Comparing mean nearest-neighbour distance, ionisation energy and band gap among films that contain magnesium

In this example we consider 11 films that contain magnesium. For each of them the mean nearest-neighbour distance, ionisation energy and band gap were calculated at the r2SCAN level using the unnamed plane-wave code, and the results are collected in the following table.

```
crystal,crystal structure,film,mean nearest-neighbour distance (Å),ionisation energy (eV),band gap (eV)
BaMgF4(010),Cmc2_1,21.9 Å,2.074,8.51,7.619
MgSc2GeO6(010),P2_1/c,5.3 Å,1.886,6.58,3.927
MgZn4SeS4(11-20),R3m,3.9 Å,2.264,6.19,3.166
Mg2Zn3TeSe4(11-20),R3m,6.2 Å,2.465,5.99,2.674
MgCd4Te4S(010),Cm,4.6 Å,2.638,5.87,2.595
Mg5Zn5Te6Se4(110),–,"11 Å, Se at the surface",2.548,5.70,2.252
MgHfIn2O6(11-20),P-3m1,5.2 Å,2.048,5.74,2.244
MgZn3O4(11-20),R3m,4.8 Å,1.884,5.77,2.192
Mg2ZnSi3N6(010),Cm,13.8 Å,1.764,4.57,1.568
Mg2InCuS4(100),I-42m,11.2 Å,2.382,5.15,1.523
BaMg2As2(11-20),P-3m1,6.7 Å,2.760,3.92,1.017
```

Knowing the ionisation energy of a crystal in this table does not allow a reliable guess at its mean nearest-neighbour distance. For Mg5Zn5Te6Se4(110) the ionisation energy is 5.70 eV and for MgZn3O4(11-20) it is 5.77 eV, almost the same value. The mean nearest-neighbour distance, on the other hand, is 2.548 Å for Mg5Zn5Te6Se4(110) and 1.884 Å for MgZn3O4(11-20). Of the crystals in the table, BaMg2As2(11-20) has the largest mean nearest-neighbour distance, 2.760 Å, and Mg2ZnSi3N6(010) has the smallest, 1.764 Å.